For 9 carbon-doped crystals, the table lists maximum gap near the Fermi level, maximum atomic spin moment and distance to the site's neighbours. These are calculated values, obtained with PBE in Quantum ESPRESSO 7.5.

| crystal | crystal structure | defect | max. gap near the Fermi level (eV) | max. spin moment of an atom (μB) | mean distance to neighbours (Å) |
|---|---|---|---|---|---|
| BN | – | C-doped, sheet, cell of 32 atoms | 3.41 | 0.222 | 1.51 |
| AlBN2 | – | C-doped, sheet, cell of 32 atoms | 2.08 | 0.286 | 1.64 |
| ScAl2InN4 | Pm | C-doped, cell of 32 atoms | 1.65 | 0.321 | 2.10 |
| Si3N4 | P6_3/m | C-doped, cell of 42 atoms | 2.66 | 0.384 | 1.82 |
| Ge2SiN4 | P2_1/m | C-doped, cell of 28 atoms | 1.60 | 0.403 | 1.86 |
| Si5Ge7N16 | P1 | C-doped, cell of 28 atoms | 1.90 | 0.411 | 1.88 |
| ScInN2 | P3m1 | C-doped, +3.6% biaxial strain in the (0001) plane, cell of 36 atoms | 0.34 | 0.423 | 2.21 |
| SiGe5N8 | Pm | C-doped, cell of 28 atoms | 1.32 | 0.434 | 1.90 |
| CsLaNF | R3m | C-doped, cell of 28 atoms | 0.94 | 0.566 | 2.53 |

Broadly, the larger the maximum gap near the Fermi level, the smaller the distance to the site's neighbours, though the rule is not strict. C-doped ScAl2InN4 has a larger maximum gap near the Fermi level than C-doped Ge2SiN4 (1.65 eV against 1.60 eV), but its distance to the site's neighbours, 2.10 Å, is larger than that of C-doped Ge2SiN4, 1.86 Å. Of all the crystals here, C-doped CsLaNF has the largest distance to the site's neighbours (2.53 Å) and C-doped BN the smallest (1.51 Å).